How crystals of space group P3m1 that contain nitrogen compare in effective electron mass and formation energy

Each of the 13 crystals of space group P3m1 that contain nitrogen in this table has its effective electron mass and formation energy from an r2SCAN calculation run in the unnamed code.

| crystal | electron mass (mₑ) | formation energy (eV/atom) |
|---|---|---|
| Ga2InBN4 | 0.20 | -0.2646 |
| AlIn3N4 | 0.09 | -0.3859 |
| MgGePN | 0.32 | -0.4929 |
| AlGa3In2N6 | 0.13 | -0.5323 |
| Al3GaIn2N6 | 0.20 | -0.8507 |
| AlGaBN3 | 0.40 | -0.8647 |
| HfCdN2 | 0.23 | -0.9658 |
| Al3InN4 | 0.30 | -1.1524 |
| ScAl2InN4 | 0.30 | -1.2049 |
| Sc4InBN6 | 0.32 | -1.2068 |
| YAlN2 | 0.32 | -1.4327 |
| YSc4BN6 | 0.35 | -1.4662 |
| Y3Sc2InN6 | 0.36 | -1.6625 |

Where the effective electron mass is larger, the formation energy is usually lower. One pair that goes against it is MgGePN and HfCdN2. Although MgGePN has the larger effective electron mass, 0.32 mₑ compared with 0.23 mₑ, its formation energy of -0.4929 eV/atom is higher than the -0.9658 eV/atom of HfCdN2. Of all the crystals listed, Ga2InBN4 has the highest formation energy (-0.2646 eV/atom) and Y3Sc2InN6 the lowest formation energy (-1.6625 eV/atom). Among the 3 crystals that contain yttrium, the mean formation energy is -1.5205 eV/atom, compared with -0.7921 eV/atom among the others.